This table gives calculated bulk modulus and mean nearest-neighbour distance of 13 crystals of space group Pmm2 that contain germanium. The calculations were done with PET-OMat-S in UPET. The mean atomic mass is not a calculated result. It follows from the chemical formula.

```
crystal,mean atomic mass (u),bulk modulus (GPa),mean nearest-neighbour distance (Å)
Ni6Si5Ge,47.1,168,2.3483
Si5Ge6Sn,57.9,66,2.4400
Sr2Al2GaGe,61.9,44,2.8314
Sr2Mn2SiGe,64.3,37,2.7738
ZrNbSiGe,71.2,131,2.6755
ZrHfSiGeS2,72.4,125,2.6367
RuMoSiGe,74.4,200,2.5729
Zr4SiGe3,76.4,102,2.7742
Ti2W2Si3Ge,77.5,167,2.6213
Ge2SnAs,84.7,62,2.8047
Cu3Ag3GeSn,88.2,89,2.7134
NiPtSiGe,88.6,149,2.3771
CoPtSiGe,88.7,174,2.3852
```

The bulk modulus ranges from 37 GPa for Sr2Mn2SiGe to 200 GPa for RuMoSiGe. Mean nearest-neighbour distance and bulk modulus mostly change in opposite directions, with larger mean nearest-neighbour distances going along with lower bulk moduli. Compare ZrNbSiGe and Si5Ge6Sn. With 2.6755 Å, the mean nearest-neighbour distance of ZrNbSiGe is larger than the 2.4400 Å of Si5Ge6Sn, yet its bulk modulus, 131 GPa, is higher than 66 GPa. The mean bulk modulus is 132 GPa among the 10 crystals that contain silicon and 65 GPa among the others.

Whether every crystal listed here can actually be made is not settled by these calculations. Some of them are known only on paper.